What you see in the table are the mean nearest-neighbour distance and density of 8 crystals that contain yttrium, calculated with PBE+U using VASP. Keep in mind that the mean atomic mass comes from the formula, not from the calculations.

| crystal | structure | mean nearest-neighbour distance (Å) | mean atomic mass (u) | density (g/cm³) |
|---|---|---|---|---|
| NaYO2 | R-3m | 2.361 | 35.97 | 4.2 |
| YBi2ClO4 | P4/mmm | 2.414 | 75.79 | 7.3 |
| YNiSb | half-Heusler | 2.734 | 89.79 | 7.1 |
| Y2NiPtSb2 | P-4m2 | 2.778 | 112.52 | 8.3 |
| YInCu2 | Heusler | 2.883 | 82.70 | 7.4 |
| YAl2 | cubic Laves | 2.944 | 47.62 | 3.9 |
| LuYCu2 | Heusler | 2.982 | 97.74 | 8.0 |
| ErYCu2 | Heusler | 3.001 | 95.81 | 7.6 |

If you scan the density column, the top value belongs to Y2NiPtSb2 with 8.3 g/cm³ and the bottom value to YAl2 with 3.9 g/cm³. As a rough pattern, crystals with a higher density also tend to have a higher mean atomic mass, though not every pair follows it. Not every pair fits. For NaYO2 the density is 4.2 g/cm³ and for YAl2 it is 3.9 g/cm³, so NaYO2 is ahead there. Its mean atomic mass, however, is lower: 35.97 u for NaYO2, 47.62 u for YAl2. Why is YAl2 less dense than NaYO2 when its atoms are heavier? They take up more room (20.338 Å³ per atom against 14.126 Å³), and density is mean atomic mass over volume per atom. That fully accounts for it.